# Band gap, maximum zone-centre phonon frequency without LO shift and minimum optical phonon frequency of crystals of three elements

Calculated values of band gap, maximum zone-centre phonon frequency without LO shift and minimum optical phonon frequency for 10 crystals of three elements are collected in the table. The calculations used r2SCAN in VASP.

```
crystal                band gap (eV)  max. phonon at Γ, no LO shift (cm⁻¹)  min. optical phonon at Γ (cm⁻¹)
ThPd2H2 (P6/mmm)               0.000                                  1297                            60.30
Si2GeSn (Pmm2)                 0.262                                   451                            85.43
CaSiAs2 (I-42d)                1.239                                   414                            52.44
Sc2GaN3 (I4/mmm)               0.848                                   674                            50.57
Al2InAs3 (I-4m2)               1.578                                   378                            68.54
HfTiB4 (P6/mmm)                0.000                                   863                           224.05
K2PtBr4 (P4/mmm)               1.685                                   226                            52.95
ThTiB4 (Cmmm)                  0.000                                   839                           127.44
YSc5N6 (P4/mmm)                0.319                                   670                           121.09
HfPtSn (half-Heusler)          1.061                                   173                           152.73
```

A tendency is clear: where the band gap is larger, the maximum zone-centre phonon frequency without LO shift is mostly lower. Compare Sc2GaN3 with Si2GeSn: Sc2GaN3 has the larger band gap, 0.848 eV against 0.262 eV, and still its maximum zone-centre phonon frequency without LO shift (674 cm⁻¹) is higher than that of Si2GeSn (451 cm⁻¹).